Computed volume per atom and density of selected crystals that contain zinc

The volume per atom and density of 9 crystals that contain zinc were computed with UPET, using PET-MAD-S 1.6, and are shown in the following table. Unlike the other columns, the mean atomic mass is taken from the formula, not from the calculations.

| crystal | structure | volume per atom (Å³) | density (g/cm³) | mean atomic mass (u) |
|---|---|---|---|---|
| MgZnO2 | P-6m2 | 11.14 | 4.53 | 30.42 |
| Ca4ZnO5 | I4/m | 12.95 | 3.92 | 30.57 |
| Mg3ZnS4 | P-43m | 21.87 | 2.53 | 33.32 |
| Na2ZnS2 | P2_1/c | 21.16 | 2.75 | 35.10 |
| Zn4SnS5 | I-4m2 | 21.80 | 4.12 | 54.05 |
| VZn2BAs4 | I-4 | 19.70 | 5.19 | 61.52 |
| ZnCd4Se5 | I-4m2 | 27.53 | 5.49 | 90.99 |
| MgZn3Hg2Se6 | P1 | 25.44 | 5.96 | 91.29 |
| ZnTlCuSb2 | Pmmm | 25.22 | 7.60 | 115.37 |

On the whole, a higher mean atomic mass goes together with a higher density in this table. The tendency does not hold for Na2ZnS2 and MgZnO2. With 35.10 u against 30.42 u, Na2ZnS2 has the higher mean atomic mass, but with 2.75 g/cm³ against 4.53 g/cm³, its density is lower. Na2ZnS2 is less dense than MgZnO2 even though its atoms are heavier. The reason is that they take up more room, with a volume per atom of 21.16 Å³ against 11.14 Å³, and density is the mean atomic mass divided by the volume per atom.